We calculate the elastic constant C11, maximum zone-centre phonon frequency without LO shift and Young's modulus of 14 crystals that contain molybdenum. We use PET-MAD-S 1.6 and run the calculations in UPET 0.3.1. The table below shows the results.

```json
[
  {"crystal": "W4MoN5 (P-6m2)", "C11 (GPa)": 528.6, "max. phonon at Γ, no LO shift (cm⁻¹)": 500, "Young's modulus (GPa)": 334.45},
  {"crystal": "Mg2MoP2F (P-6m2)", "C11 (GPa)": 131.8, "max. phonon at Γ, no LO shift (cm⁻¹)": 607, "Young's modulus (GPa)": 84.92},
  {"crystal": "HfMo5N6 (P-6m2)", "C11 (GPa)": 460.3, "max. phonon at Γ, no LO shift (cm⁻¹)": 654, "Young's modulus (GPa)": 359.07},
  {"crystal": "Ti2MoCN2 (I4/mmm)", "C11 (GPa)": 459.5, "max. phonon at Γ, no LO shift (cm⁻¹)": 582, "Young's modulus (GPa)": 309.15},
  {"crystal": "W2MoN3 (P-62c)", "C11 (GPa)": 509.4, "max. phonon at Γ, no LO shift (cm⁻¹)": 550, "Young's modulus (GPa)": 340.82},
  {"crystal": "AlMo3 (P4/mmm)", "C11 (GPa)": 278.6, "max. phonon at Γ, no LO shift (cm⁻¹)": 326, "Young's modulus (GPa)": 171.36},
  {"crystal": "Na2TiMoO6 (P4/mmm)", "C11 (GPa)": 394.2, "max. phonon at Γ, no LO shift (cm⁻¹)": 848, "Young's modulus (GPa)": 257.49},
  {"crystal": "Nb5MoAs3C3 (P3m1)", "C11 (GPa)": 305.1, "max. phonon at Γ, no LO shift (cm⁻¹)": 628, "Young's modulus (GPa)": 245.08},
  {"crystal": "VZn6Mo (P4/mmm)", "C11 (GPa)": 203.6, "max. phonon at Γ, no LO shift (cm⁻¹)": 269, "Young's modulus (GPa)": 193.84},
  {"crystal": "Nb2Mo2Si7Ge (P4mm)", "C11 (GPa)": 320.1, "max. phonon at Γ, no LO shift (cm⁻¹)": 413, "Young's modulus (GPa)": 365.88},
  {"crystal": "ZrMoCN (P3m1)", "C11 (GPa)": 424.7, "max. phonon at Γ, no LO shift (cm⁻¹)": 625, "Young's modulus (GPa)": 406.75},
  {"crystal": "TiNb2MoN4 (P-6m2)", "C11 (GPa)": 489.5, "max. phonon at Γ, no LO shift (cm⁻¹)": 606, "Young's modulus (GPa)": 479.36},
  {"crystal": "WMoO6 (P4/nmm)", "C11 (GPa)": 290.9, "max. phonon at Γ, no LO shift (cm⁻¹)": 1023, "Young's modulus (GPa)": 189.15},
  {"crystal": "Ta5MoC6 (P-3m1)", "C11 (GPa)": 440.6, "max. phonon at Γ, no LO shift (cm⁻¹)": 630, "Young's modulus (GPa)": 357.45}
]
```

Mg2MoP2F shows the lowest elastic constant C11, 131.8 GPa. W4MoN5 shows the highest, 528.6 GPa. The table shows a trend. The elastic constant C11 is usually higher in crystals whose Young's modulus is higher.

An exception is ZrMoCN against W4MoN5. Its Young's modulus is higher (406.75 GPa against 334.45 GPa), yet its elastic constant C11 is lower (424.7 GPa against 528.6 GPa). The mean elastic constant C11 is 478.7 GPa for the 6 crystals that contain nitrogen and 295.6 GPa for all others.